Calculated mean nearest-neighbour distance, minimum direct gap and ionisation energy of films that contain selenium

Calculations with r2SCAN in GPAW 26.7.0 were carried out for 12 films that contain selenium, and the resulting mean nearest-neighbour distance, minimum direct gap and ionisation energy are tabulated below.

| crystal | crystal structure | film | mean nearest-neighbour distance (Å) | minimum direct gap (eV) | ionisation energy (eV) |
|---|---|---|---|---|---|
| BaSe(001) | rock salt | 13.3 Å | 3.273 | 2.305 | 4.4 |
| CaSe(110) | rock salt | 10.4 Å | 2.901 | 2.122 | 4.5 |
| PbSe(001) | rock salt | 12.4 Å | 2.852 | 1.339 | 4.6 |
| Na4SeS(101) | P4/mmm | 3.8 Å | 2.823 | 2.694 | 4.1 |
| TlSe(101) | I4/mcm | 5.4 Å | 2.793 | 1.172 | 5.6 |
| SnSe(110) | rock salt | 8.4 Å | 2.763 | 1.062 | 4.7 |
| MgPbTeSe(11-20) | R3m | 6.4 Å | 2.734 | 0.998 | 4.8 |
| CdPbSeS(11-20) | P3m1 | 4.1 Å | 2.696 | 1.717 | 5.4 |
| MgSe(001) | rock salt | 16.3 Å | 2.694 | 2.812 | 5.5 |
| HgSe(110) | zinc blende | 6.5 Å | 2.631 | 0.959 | 5.5 |
| InCuSe2(110) | I-42d | 8.2 Å | 2.420 | 0.901 | 5.2 |
| ZnSe(10-10) | wurtzite | 14.0 Å | 2.406 | 2.178 | 5.9 |

Of the crystals listed, ZnSe(10-10) has the highest ionisation energy (5.9 eV), while Na4SeS(101) has the lowest ionisation energy (4.1 eV). If the crystals are compared pairwise, the one with the larger mean nearest-neighbour distance mostly has the lower ionisation energy. If TlSe(101) is compared with InCuSe2(110), the tendency is seen to be reversed. The mean nearest-neighbour distance of TlSe(101) (2.793 Å) is larger than that of InCuSe2(110) (2.420 Å), whereas its ionisation energy (5.6 eV) is higher than that of InCuSe2(110) (5.2 eV). If Na4SeS(101) is compared with TlSe(101), the values of mean nearest-neighbour distance, 2.823 Å and 2.793 Å, are seen to be close, while those of ionisation energy, 4.1 eV and 5.6 eV, are not.